# Density of states near the Fermi level and net spin moment per atom for a set of crystals of two elements

For 7 crystals of two elements we calculated the density of states near the Fermi level and net spin moment per atom with PBE, using FLEUR, and collected the results in the table below. The crystal structures were relaxed beforehand with a different method, PBEsol.

| crystal | DOS within 0.2 eV of the Fermi level (states/eV per atom) | net moment per atom (μB) |
|---|---|---|
| TaCo2 (cubic Laves) | 1.42 | 0.153 |
| CoCu4 (C2/m) | 0.72 | 0.286 |
| AgRu (Cmmm) | 1.27 | 0.289 |
| CoRu3 (P-6m2) | 0.89 | 0.295 |
| VPt3 (Cu3Au type) | 1.06 | 0.314 |
| CoCu (Cm) | 0.94 | 0.772 |
| Fe7Ni (Cmmm) | 1.11 | 2.152 |

Of the crystals listed, TaCo2 has the highest density of states near the Fermi level (1.42 states/eV per atom) and CoCu4 the lowest (0.72 states/eV per atom). Within this set, there is no clear link between net spin moment per atom and density of states near the Fermi level. CoCu4 and AgRu have nearly the same net spin moment per atom (0.286 μB and 0.289 μB) but clearly different densities of states near the Fermi level: 0.72 states/eV per atom and 1.27 states/eV per atom.